## Computed density of states near the Fermi level and work function across films with (110) faces

This table covers 14 films with (110) faces. It shows density of states near the Fermi level and work function. Each value is an r2SCAN result from VASP.

```
crystal,crystal structure,film,DOS within 0.2 eV of the Fermi level (states/eV per atom),work function (eV)
Ta8Co(110),I4/mmm,6.8 Å,1.122,4.895
BeNi(110),CsCl type,7.3 Å,0.465,5.150
ZrAg5(110),P4/mmm,8.3 Å,0.573,3.955
TiSi2(110),Fddd,6.2 Å,0.432,4.917
AuSn(110),P4/mmm,19.5 Å,0.388,4.364
WMoSi4(110),P4/mmm,4.5 Å,0.577,4.395
RuO2(110),rutile,12.6 Å,0.618,5.530
VWGe4(110),C2/m,12.2 Å,0.524,4.931
MnRhSb(110),half-Heusler,10.6 Å,0.550,4.410
LaIrP(110),I4_1md,8.7 Å,0.502,3.382
IrO2(110),Pa-3,8.6 Å,0.649,5.295
Sc5NiAg4(110),P4/mmm,6.9 Å,0.932,3.471
Nb8In(110),I4/mmm,6.9 Å,1.376,4.538
Ru(110),fcc,12.0 Å,1.107,4.379
```

Compare the two ends. RuO2(110) shows the largest work function, 5.530 eV. LaIrP(110) shows the smallest work function, 3.382 eV. In this table, work function and density of states near the Fermi level show no clear relation. MnRhSb(110) and Ru(110) have nearly the same work function, 4.410 eV and 4.379 eV. Their density of states near the Fermi level differs clearly: 0.550 states/eV per atom against 1.107 states/eV per atom.